# Point defects in crystals that contain silicon and their substitution energy and distance to the site's neighbours

The table holds calculated substitution energy and distance to the site's neighbours. It covers 11 point defects in crystals that contain silicon. The calculations used PBEsol in GPAW 26.7.0.

| crystal | crystal structure | defect | substitution energy (eV) | mean distance to neighbours (Å) |
|---|---|---|---|---|
| Si3Ge2SnC2 | R3m | Ga-doped, cell of 32 atoms | -0.779 | 2.09 |
| NiSiAs | half-Heusler | Ga-doped, cell of 24 atoms | -0.365 | 2.50 |
| Co8Si7Ge | R3 | Ni-doped, cell of 32 atoms | 0.165 | 2.54 |
| SiGe2 | C2/m | Al-doped, +0.5% biaxial strain in the (001) plane, cell of 36 atoms | 0.374 | 2.45 |
| Si7Ge9 | P3m1 | As-doped, cell of 48 atoms | 0.458 | 2.46 |
| SiGe | I2_12_12_1 | Sb-doped, cell of 32 atoms | 0.859 | 2.60 |
| SiGe5C6 | P31m | B-doped, cell of 36 atoms | 0.903 | 2.00 |
| Y5Si3 | P6_3/mcm | In-doped, cell of 32 atoms | 1.028 | 3.23 |
| TiSiC2 | P3m1 | Al-doped, cell of 36 atoms | 1.135 | 2.04 |
| Ni2Ir3RuSi3 | P3m1 | Ag-doped, cell of 36 atoms | 1.535 | 2.67 |
| SiC3 | P3m1 | As-doped, cell of 36 atoms | 3.554 | 1.87 |

The distance to the site's neighbours does not predict the substitution energy here. No clear tendency is visible. Of the crystals listed, 6 contain germanium. Mean substitution energy: 0.330 eV. Mean for the remainder: 1.377 eV. The substitution energy ranges from -0.779 eV for Ga-doped Si3Ge2SnC2 to 3.554 eV for As-doped SiC3.

All defects carry no charge. Energies are given for exchange of atoms with the pure elements.